## Table of calculated density and volume per atom for crystals that contain silver

For 19 crystals that contain silver, the density and volume per atom were calculated with PET-OMat-S+D3(BJ). The calculations were performed with UPET 0.3.1, and the results are collected in the table. The mean atomic mass is not a calculated quantity. It follows directly from the chemical formula.

```
crystal       structure  density (g/cm³)  mean atomic mass (u)  volume per atom (Å³)
Ag2O3              Fdd2            6.992                    53                12.526
Ag4WO4           I4/mmm            8.829                    75                14.195
Ag2O              Pn-3m            7.169                    77                17.893
Ca3Ag3As2P        P-62m            5.713                    69                20.172
ScAgSe2      P2_12_12_1            6.035                    78                21.378
Ag3AsSe3            R3c            6.809                    91                22.139
CuAg2AsSe4          I-4            5.825                    84                23.880
AgBiP2Se6           R-3            5.693                    85                24.871
GaAgTeS      I2_12_12_1            5.538                    84                25.280
Ba2AgSi3           Fddd            4.983                    78                25.923
LaAgTeSe            R3m            6.839                   113                27.520
InAgSe2           I-42d            5.689                    95                27.775
CsMgAgSe2         P-4m2            4.591                    85                30.601
InAgAsI             R3m            5.627                   106                31.317
K2LaAgCl6         Fm-3m            2.823                    54                31.627
Rb2LaAgCl6        Fm-3m            3.268                    63                32.033
Cs2InAgBr6        Fm-3m            4.777                    97                33.643
In5AgTe8             C2            5.873                   122                34.389
Cs2TiAg2Te4    P4_2/mcm            5.564                   116                34.483
```

Where the volume per atom is larger, the density is mostly lower. This trend is not followed by In5AgTe8 and Ba2AgSi3. For In5AgTe8, the volume per atom is 34.389 Å³ and the density is 5.873 g/cm³, while for Ba2AgSi3 they are 25.923 Å³ and 4.983 g/cm³. Thus the volume per atom of In5AgTe8 is larger, but its density is higher.

The atoms of In5AgTe8 are on average heavier than those of Ba2AgSi3, at 122 u and 78 u respectively. For this reason In5AgTe8 is the denser of the two, although its volume per atom is larger. For InAgAsI and K2LaAgCl6, nearly identical volumes per atom (31.317 Å³ vs 31.627 Å³) are accompanied by distinctly different densities (5.627 g/cm³ vs 2.823 g/cm³). The volume per atom ranges from 12.526 Å³ for Ag2O3 to 34.483 Å³ for Cs2TiAg2Te4. The 3 crystals that contain oxygen have a mean volume per atom of 14.871 Å³, whereas the mean for the remaining crystals is 27.939 Å³.